**Crystals that contain antimony: minimum direct gaps**

The 6 crystals that contain antimony in the table below were treated with PBE in VASP, and their calculated minimum direct gaps are listed. The structures were not relaxed in this step but had already been optimised with rev-vdW-DF2. The column for mean atomic mass requires no calculation, since it is fixed by the formula of each crystal.

| crystal | structure | mean atomic mass (u) | minimum direct gap (eV) |
|---|---|---|---|
| GeSb2S4 | R3m | 63.48 | 0.20 |
| GeSb2Se4 | R3m | 90.29 | 0.43 |
| Ge2Sb2Te5 | P-3m1 | 114.09 | 0.26 |
| GeSb2Te4 | R3m | 118.08 | 0.25 |
| CdGeSb2Se5 | P3m1 | 91.49 | 0.23 |
| ScGe2SbTe5 | P3m1 | 105.55 | 0.42 |

At 0.43 eV, the minimum direct gap of GeSb2Se4 is the largest in the set. The smallest value, 0.20 eV, belongs to GeSb2S4. The data show no consistent trend linking the mean atomic mass to the minimum direct gap. The minimum direct gap does not follow a single direction in the series GeSb2S4 0.20 eV, GeSb2Se4 0.43 eV, GeSb2Te4 0.25 eV, although all other elements are kept the same.